### Computed volume per atom and formation energy for a set of crystals of four elements

The table below lists the volume per atom and formation energy of 13 crystals of four elements. All values were calculated with rVV10 using the unnamed code.

| crystal | structure | volume per atom (Å³) | formation energy (eV/atom) |
|---|---|---|---|
| TiCrCl2O2 | Pmm2 | 16.581 | -2.12 |
| Zr2Hf3Se7S3 | P3m1 | 24.942 | -1.41 |
| ZrTiSe2S2 | P2_1/m | 22.878 | -1.37 |
| Sc2GeTe2Se2 | R3m | 27.198 | -1.07 |
| TiMo3Se3S5 | P3m1 | 19.628 | -0.75 |
| Zr2AlRh4Bi | R-3m | 17.803 | -0.71 |
| Mo2TeSeS2 | P3m1 | 21.095 | -0.63 |
| Sc4In2Sb3N3 | P3m1 | 22.277 | -0.62 |
| Ta2W2Te5S3 | P3m1 | 24.051 | -0.36 |
| ScGa3GeTe7 | P3m1 | 29.061 | -0.34 |
| GeSnSb4Se8 | C2/m | 27.647 | -0.29 |
| HfSi3Ge2C2 | P3m1 | 15.556 | 0.18 |
| AlB5Sb2N4 | P3m1 | 12.787 | 0.40 |

In this table the volume per atom and the formation energy show no clear relation to each other. Of all the crystals listed, AlB5Sb2N4 has the highest formation energy, at 0.40 eV/atom. The lowest formation energy belongs to TiCrCl2O2, at -2.12 eV/atom. The mean formation energy is -1.41 eV/atom for the 3 crystals that contain titanium, and -0.48 eV/atom for those that do not.